Below are calculated surface energy, minimum direct gap, mean nearest-neighbour distance and electron affinity for 18 films with (001) faces. Method: PBE, program: Quantum ESPRESSO.

```
crystal,crystal structure,film,surface energy (J/m²),minimum direct gap (eV),mean nearest-neighbour distance (Å),electron affinity (eV)
TaNO(001),P2_1/c,5.2 Å,1.33,1.93,1.9207,4.530
TiWO4(001),P2_1/c,5.0 Å,0.84,0.39,1.8786,4.407
HfTiO4(001),C2/m,13.1 Å,0.46,3.28,1.9088,3.501
ScAlO3(001),C2/m,5.8 Å,1.24,3.41,1.8158,3.092
SrMoO4(001),I4_1/a,9.1 Å,0.38,3.66,1.9145,3.534
TlCl(001),rock salt,13.1 Å,0.06,3.04,3.0375,2.512
Sc2AlN3(001),Immm,13.9 Å,2.58,0.70,2.1066,2.705
K2SnTe3(001),Cmce,4.4 Å,0.14,1.46,2.9983,3.926
AgCl(001),rock salt,5.6 Å,0.11,2.30,2.7400,4.429
HfO2(001),I4_1/amd,13.2 Å,1.22,3.74,2.0679,2.286
BiS2(001),C2/m,22.0 Å,0.09,1.38,2.4301,3.873
K3BrCl2(001),Immm,6.9 Å,0.28,3.88,3.2019,1.560
RbF(001),rock salt,11.5 Å,0.15,4.87,2.8204,0.821
NaBr(001),rock salt,9.1 Å,0.12,4.19,2.9814,2.207
RuP4(001),P-1,18.8 Å,1.40,0.46,2.2281,4.646
Hg(001),bcc,7.6 Å,0.08,1.83,3.5120,3.954
CaSnO3(001),Pnma,11.2 Å,1.12,1.44,2.1230,4.640
SiGeO4(001),P2_1/c,9.4 Å,1.41,2.64,1.7352,4.484
```

On the whole, mean nearest-neighbour distance goes down as surface energy goes up: where the surface energy is higher, the mean nearest-neighbour distance tends to be smaller. This does not hold for RuP4(001) and HfTiO4(001), though: the surface energy of RuP4(001) is higher (1.40 J/m² compared with 0.46 J/m²), yet its mean nearest-neighbour distance is larger than that of HfTiO4(001) (2.2281 Å compared with 1.9088 Å). Of all the crystals here, SiGeO4(001) has the smallest mean nearest-neighbour distance, 1.7352 Å, and Hg(001) the largest, 3.5120 Å.